Poisson's ratio, formation energy and elastic constant C44 across crystals of space group P4/mmm

For 14 crystals of space group P4/mmm, the Poisson's ratio, formation energy and elastic constant C44 were calculated with SevenNet-l3i5. The calculations were run in SevenNet 0.13.0, and the results are collected in the table below.

```
crystal    Poisson's ratio  formation energy (eV/atom)  C44 (GPa)
HfVCN                 0.28                     -0.8580      115.6
Fe5Co4Pt              0.32                     -0.1220      133.2
SrHfAl2O6             0.25                     -2.9076      123.3
Sr2NbAlO6             0.25                     -2.8965       96.3
Rb2Hf2O5              0.29                     -2.7613       37.9
Ni5SiAs               0.35                     -0.3691       80.3
ZrNbPb2O6             0.33                     -2.1493       40.5
TaCuIr2               0.37                     -0.4367       89.8
Sr2Ti2O5              0.27                     -2.9056       52.2
BaCaNb2O6             0.34                     -2.7096       36.3
BaAl4Si3              0.40                     -0.1551        9.4
ZrVB2                 0.23                     -0.1037       53.7
YHF2                  0.36                     -2.8468        4.0
Fe8Co7Pt              0.28                     -0.0880      122.4
```

The formation energy ranges from -2.9076 eV/atom for SrHfAl2O6 to -0.0880 eV/atom for Fe8Co7Pt. There is no discernible relation between the Poisson's ratio and the formation energy in these data. The 6 crystals that contain oxygen have a mean formation energy of -2.7216 eV/atom. For the others, the mean is -0.6224 eV/atom.